# Computed lattice parameter a and density of crystals of space group P4/nmm that contain arsenic

The table lists the lattice parameter a and density of 7 crystals of space group P4/nmm that contain arsenic, which we calculate with LAK in VASP. We compute the mean atomic mass from the formula rather than from the simulations.

```
crystal,mean atomic mass (u),a (Å),density (g/cm³)
NiIrAs,108.6,3.6577,13.1
NiRhAs,78.8,3.6386,9.6
KMgAs,46.1,4.5458,2.9
NaZnAs,54.4,4.1914,4.4
NiPtAs,109.6,3.8118,12.3
NaMgAs,40.7,4.4042,2.9
BaZnAsF,74.2,4.2815,5.5
```

KMgAs has the largest lattice parameter a in the table (4.5458 Å), and NiRhAs has the smallest lattice parameter a (3.6386 Å). Crystals with a higher density mostly have a smaller lattice parameter a.

NiIrAs departs from this tendency. Its density is higher than that of NiRhAs (13.1 g/cm³ against 9.6 g/cm³), but its lattice parameter a is larger (3.6577 Å against 3.6386 Å). The mean lattice parameter a is 3.7027 Å among the 3 crystals that contain nickel and 4.3557 Å among the others.